# Maximum zone-centre phonon frequency without LO shift, mean nearest-neighbour distance and formation energy in a set of crystals that contain selenium

For 11 crystals that contain selenium the calculated maximum zone-centre phonon frequency without LO shift, mean nearest-neighbour distance and formation energy are given below. The calculations used PET-OMat-S and were run in UPET.

| crystal | structure | max. phonon at Γ, no LO shift (cm⁻¹) | mean nearest-neighbour distance (Å) | formation energy (eV/atom) |
|---|---|---|---|---|
| Sc4Se3S | Pm-3m | 245.5 | 2.7106 | −1.64 |
| BiPSe4 | Cm | 373.3 | 2.4600 | 0.00 |
| Zn3Te2Se | C222 | 193.3 | 2.6248 | −0.39 |
| In2SeN | R-3m | 194.5 | 2.5719 | 0.08 |
| Sn2Pb6Te5Se3 | Amm2 | 125.1 | 3.0989 | −0.43 |
| BePbSeS | Pmm2 | 467.0 | 2.3845 | −0.46 |
| CdAgAuSiSe4 | I-4 | 375.0 | 2.4579 | −0.30 |
| Mg2Cd2TeSe3 | Cm | 277.9 | 2.6496 | −0.86 |
| Na6SeC | P-6m2 | 312.7 | 2.7092 | 0.12 |
| HgCdSe2 | P-4m2 | 164.9 | 2.6963 | −0.41 |
| Ge4TeSe2S5 | Cm | 318.0 | 2.4837 | −0.12 |

Across these crystals, the formation energy does not follow the mean nearest-neighbour distance in any obvious way. Among the 3 crystals that contain sulfur, the mean formation energy is −0.74 eV/atom, compared with −0.27 eV/atom for the remaining ones.